The following table covers 10 crystals of space group P4mm that contain oxygen. The band gaps given there were calculated in the unnamed plane-wave code with HSE06. The calculations used crystal structures that had previously been relaxed with rVV10. The mean atomic mass is simply derived from the formula and is not a calculated result.

| crystal | band gap (eV) | mean atomic mass (u) |
|---|---|---|
| ZnCdO2 | 0.000 | 52.45 |
| CdAu2SnO4 | 0.000 | 86.13 |
| CdAg2SnO4 | 0.000 | 63.86 |
| HfNb2Ge3O9 | 0.000 | 48.41 |
| CdSnO2 | 0.813 | 65.78 |
| CdSn3O4 | 1.136 | 66.57 |
| GeSnO2 | 1.467 | 55.83 |
| MgSn3O4 | 1.867 | 55.55 |
| ZnSn3O4 | 1.924 | 60.69 |
| HfGe3Sn2O9 | 2.754 | 51.85 |

I see no clear relation between the mean atomic mass and the band gap in this table.